**Calculated c-axis product of resistivity and mean free path, Drude plasma energy and elastic constant C33 for crystals of space group I4/mmm**

This table holds the c-axis product of resistivity and mean free path, Drude plasma energy and elastic constant C33 of 7 crystals of space group I4/mmm. The numbers come from PBEsol calculations run in the unnamed plane-wave code. The column with mean atomic mass is not a result of the calculations. It follows directly from the formula.

```
crystal   c-axis product of resistivity and mean free path (×10⁻¹⁶ Ω m²)  Drude plasma energy (eV)  mean atomic mass (u)  C33 (GPa)
TiNb2CN2                                                           26.37                     7.494                  45.6      519.5
Ta2NbC3                                                            20.76                     6.992                  81.8      771.7
Ti2MoCN2                                                           22.44                     6.444                  38.6      647.3
InNi2Cu                                                             6.53                     5.984                  73.9      202.7
Ta2CuRu                                                             8.01                     5.722                 131.6      346.8
Ag2BC2                                                            258.78                     4.705                  50.1       87.7
RbN2                                                               10.78                     3.461                  37.8      100.4
```

The elastic constant C33 spans from 87.7 GPa for Ag2BC2 to 771.7 GPa for Ta2NbC3. As a rule, a higher elastic constant C33 comes with a higher Drude plasma energy. There may be exceptions. Take Ta2NbC3 and TiNb2CN2. The elastic constant C33 of Ta2NbC3 is higher (771.7 GPa vs. 519.5 GPa), but its Drude plasma energy is lower (6.992 eV vs. 7.494 eV). This goes against the trend.